## Results for crystals that contain aluminium: Fermi velocity and density of states near the Fermi level

The table covers 19 crystals that contain aluminium. Their Fermi velocity and density of states near the Fermi level were obtained from calculations with optB86b-vdW in VASP. The crystal structures had been relaxed beforehand with PBE. The mean atomic mass is not a result of the calculations. It follows from the formula.

| crystal | structure | mean atomic mass (u) | mean Fermi velocity (×10⁵ m/s) | DOS within 0.2 eV of the Fermi level (states/eV per atom) |
|---|---|---|---|---|
| ScAlAs2 | R-3m | 55.45 | 4.677 | 0.19 |
| ZrAlN2 | P-3m1 | 36.55 | 6.844 | 0.25 |
| AlRh | CsCl type | 64.95 | 5.453 | 0.29 |
| Al2H | R-3m | 18.32 | 12.116 | 0.30 |
| Al2CoIr | P4/mmm | 76.28 | 3.895 | 0.32 |
| Al2CoRh | P4/mmm | 53.95 | 3.546 | 0.36 |
| AlGa | R-3m | 48.35 | 13.971 | 0.41 |
| AlNi | CsCl type | 42.84 | 7.029 | 0.42 |
| AlNiCu2 | P2/m | 53.19 | 5.443 | 0.44 |
| HfAlWC | R3m | 100.33 | 3.919 | 0.46 |
| Al2CoNi | P4/mmm | 42.90 | 4.437 | 0.49 |
| TaAl | WC type | 103.97 | 5.689 | 0.51 |
| Al2CoRu | P4/mmm | 53.49 | 3.821 | 0.57 |
| Sc2AlGa | Cmmm | 46.65 | 3.108 | 0.59 |
| TiAlWC | R3m | 67.67 | 3.245 | 0.61 |
| AlWN2 | P3m1 | 59.71 | 2.368 | 0.69 |
| Al2FeRu | P4/mmm | 52.72 | 3.431 | 0.96 |
| AlFe | CsCl type | 41.41 | 3.055 | 1.13 |
| ZrAl | WC type | 59.10 | 3.505 | 1.14 |

AlGa has the highest Fermi velocity in the table (13.971 ×10⁵ m/s), and AlWN2 has the lowest Fermi velocity (2.368 ×10⁵ m/s). Across the table, the density of states near the Fermi level largely falls as the Fermi velocity rises. Compare AlGa and ScAlAs2: Fermi velocity 13.971 ×10⁵ m/s and 4.677 ×10⁵ m/s, density of states near the Fermi level 0.41 states/eV per atom and 0.19 states/eV per atom. Despite the higher Fermi velocity, AlGa has the higher density of states near the Fermi level.